Calculations with the unnamed code at the PBE level supply the density and density of states near the Fermi level of the 9 crystals of four elements assembled in the table.

```json
[
  {"crystal": "NiPdRu2Si2", "structure": "P-6m2", "density (g/cm³)": 8.98, "DOS within 0.2 eV of the Fermi level (states/eV per atom)": 0.71},
  {"crystal": "Sr2MgReS6", "structure": "Fm-3m", "density (g/cm³)": 4.30, "DOS within 0.2 eV of the Fermi level (states/eV per atom)": 0.66},
  {"crystal": "HgRuBiP", "structure": "R3m", "density (g/cm³)": 10.09, "DOS within 0.2 eV of the Fermi level (states/eV per atom)": 0.60},
  {"crystal": "CaZnGaPt", "structure": "R3m", "density (g/cm³)": 7.25, "DOS within 0.2 eV of the Fermi level (states/eV per atom)": 0.49},
  {"crystal": "MgCu2SiSe4", "structure": "P-3m1", "density (g/cm³)": 4.42, "DOS within 0.2 eV of the Fermi level (states/eV per atom)": 0.47},
  {"crystal": "CoPdSiGe", "structure": "P2_1", "density (g/cm³)": 7.96, "DOS within 0.2 eV of the Fermi level (states/eV per atom)": 0.43},
  {"crystal": "Ni2CuAuSn2", "structure": "P-3m1", "density (g/cm³)": 10.78, "DOS within 0.2 eV of the Fermi level (states/eV per atom)": 0.33},
  {"crystal": "LiOsSn2O6", "structure": "Fm-3m", "density (g/cm³)": 7.17, "DOS within 0.2 eV of the Fermi level (states/eV per atom)": 0.31},
  {"crystal": "SnPbBi2O6", "structure": "P4/mmm", "density (g/cm³)": 8.40, "DOS within 0.2 eV of the Fermi level (states/eV per atom)": 0.16}
]
```

The density spans the range from 4.30 g/cm³ for Sr2MgReS6 to 10.78 g/cm³ for Ni2CuAuSn2. Across the table, the density of states near the Fermi level and the density appear largely unrelated.